This table holds the density of states near the Fermi level and Fermi velocity for 16 crystals of two elements. None of it is measured: the numbers were computed with PBEsol+SOC, using VASP. Keep in mind that the geometries were taken from a PBEsol relaxation done beforehand. Keep in mind that the mean atomic mass is fixed by the formula and is not an output of the calculations.

```
crystal     structure  mean atomic mass (u)  DOS within 0.2 eV of the Fermi level (states/eV per atom)  mean Fermi velocity (×10⁵ m/s)
PtRu3            Imm2                   125                                                      1.061                            3.79
Rh3Mo      Cu3Au type                   101                                                      0.927                            3.85
Ta2Nb       CdI2 type                   152                                                      1.326                            4.41
PtRu3            Pmmm                   125                                                      1.013                            4.61
VRh3       Cu3Au type                    90                                                      0.592                            4.84
NbRe2       CdI2 type                   155                                                      0.834                            4.88
InTe3             R3m                   124                                                      0.586                            5.26
NbRh3      Cu3Au type                   100                                                      0.557                            5.28
TaRh3      Cu3Au type                   122                                                      0.528                            5.30
Ag3Pt            Pmmm                   130                                                      0.374                            6.94
SbTe3             R3m                   126                                                      0.587                            7.03
Al2Pt    antifluorite                    83                                                      0.392                            9.42
Si2Sn    antifluorite                    58                                                      0.593                           10.95
SiGe        NiAs type                    50                                                      0.362                           11.16
AlAu             Cmmm                   112                                                      0.213                           12.25
InAg3      Cu3Au type                   110                                                      0.287                           12.40
```

On the whole, the density of states near the Fermi level goes down as the Fermi velocity goes up. Expect some exceptions. An exception to watch for is Si2Sn. Its Fermi velocity of 10.95 ×10⁵ m/s is above the 5.28 ×10⁵ m/s of NbRh3, and still its density of states near the Fermi level (0.593 states/eV per atom) is higher than that of NbRh3 (0.557 states/eV per atom). No crystal in the table has a Fermi velocity above that of InAg3 (12.40 ×10⁵ m/s) or below that of PtRu3 (Imm2) (3.79 ×10⁵ m/s).